In the table that follows, 10 point defects in crystals that contain arsenic are listed together with their defect formation energy, maximum shift of a host atom, outward shift of the neighbours and density of states near the Fermi level. These values were not measured but calculated, with PBEsol in the unnamed plane-wave code.

```
crystal      crystal structure                                                      defect  defect formation energy (eV)  max. shift of a host atom (Å)  mean outward shift of neighbours (Å)  DOS within 0.4 eV of the Fermi level (states/eV per atom)
Ca2Al3As3                 P4mm                 Al vacancy (10-fold site), cell of 31 atoms                          0.66                           0.50                                  0.05                                                      0.298
LiMnAs                  P4/nmm                                Mn vacancy, cell of 23 atoms                          1.12                           0.11                                 −0.07                                                      0.292
TaNbAsP                   Imm2                                 P vacancy, cell of 35 atoms                          4.74                           0.05                                  0.01                                                      0.319
Ga4Sb2AsP                   Cm                  Sb vacancy (site 2 of 2), cell of 31 atoms                          1.95                           0.93                                 −0.35                                                      0.123
Sc5As4Se                  I4/m        Sc vacancy (next to 4 As and 2 Se), cell of 29 atoms                          3.91                           0.05                                 −0.02                                                      0.202
Nb2AsP                    Imm2  As-on-Nb antisite (next to 2 As and 4 P), cell of 36 atoms                          3.79                           0.11                                  0.04                                                      0.378
GeSnAsP                     Cm                                Ge vacancy, cell of 35 atoms                          1.42                           0.17                                  0.07                                                      0.338
Ca3As2P                  P-62m                                 P vacancy, cell of 35 atoms                          1.92                           0.19                                 −0.19                                                      0.148
Hf2AsP                P6_3/mmc                                As vacancy, cell of 31 atoms                          3.88                           0.05                                  0.04                                                      0.323
Co3Ni3As4P2                 Cm           Ni-on-As antisite (site 3 of 4), cell of 24 atoms                          1.67                           0.68                                  0.19                                                      0.579
```

As a tendency, the outward shift of the neighbours increased along with the density of states near the Fermi level across the table. One exception was the As-on-Nb antisite in Nb2AsP: its density of states near the Fermi level was higher than that of the Al vacancy in Ca2Al3As3 (0.378 states/eV per atom against 0.298 states/eV per atom), yet its outward shift of the neighbours, 0.04 Å, was smaller than the 0.05 Å of the Al vacancy in Ca2Al3As3. The outward shift of the neighbours ranged from −0.35 Å for the Sb vacancy in Ga4Sb2AsP to 0.19 Å for the Ni-on-As antisite in Co3Ni3As4P2. Each defect was neutral, and its energy was taken relative to the pure elements with which atoms were exchanged.